Calculated distance to the site's neighbours and substitution energy for point defects in crystals that contain sulfur

The table below lists the distance to the site's neighbours and substitution energy of 11 point defects in crystals that contain sulfur, all calculated with PET-OMat-S in UPET.

\begin{tabular}{lrrrr}
\hline
crystal & crystal structure & defect & mean distance to neighbours (Å) & substitution energy (eV) \\
\hline
Sn3Se5S & – & Cl-doped, sheet, cell of 27 atoms & 2.8426 & -1.13 \\
ScIn3S6 & R3 & As-doped, cell of 30 atoms & 2.7217 & 1.98 \\
Hg3Te2S & P3m1 & Ga-doped, cell of 24 atoms & 2.6987 & -0.46 \\
NaLuS2 & R-3m & N-doped, cell of 28 atoms & 2.6900 & 2.65 \\
Cu2GeSe2S & Imm2 & Sb-doped, cell of 30 atoms & 2.6703 & 0.29 \\
MgCd5S6 & P3m1 & Se-doped, cell of 36 atoms & 2.6578 & 0.10 \\
Zn3SeS2 & P3m1 & Cl-doped, cell of 24 atoms & 2.6257 & 0.51 \\
Mo4Te4SeS3 & – & W-doped, sheet, cell of 48 atoms & 2.5983 & 0.43 \\
Zn5HgSe3S3 & P3m1 & As-doped, cell of 36 atoms & 2.5126 & 1.43 \\
In2S3 & R-3c & Ti-doped, cell of 40 atoms & 2.4949 & -1.83 \\
Re3MoTe4S4 & R3m & P-doped, cell of 24 atoms & 2.3767 & 0.76 \\
\hline
\end{tabular}

N-doped NaLuS2 has the highest substitution energy in the table at 2.65 eV, while Ti-doped In2S3 has the lowest at −1.83 eV. Comparing the distance to the site's neighbours with the substitution energy row by row, no consistent pattern shows up. For As-doped Zn5HgSe3S3 and Ti-doped In2S3 the distance to the site's neighbours is practically the same (2.5126 Å and 2.4949 Å), whereas the substitution energy comes out at 1.43 eV and −1.83 eV respectively. These are neutral defects, and the energies assume that atoms are exchanged with the pure elements.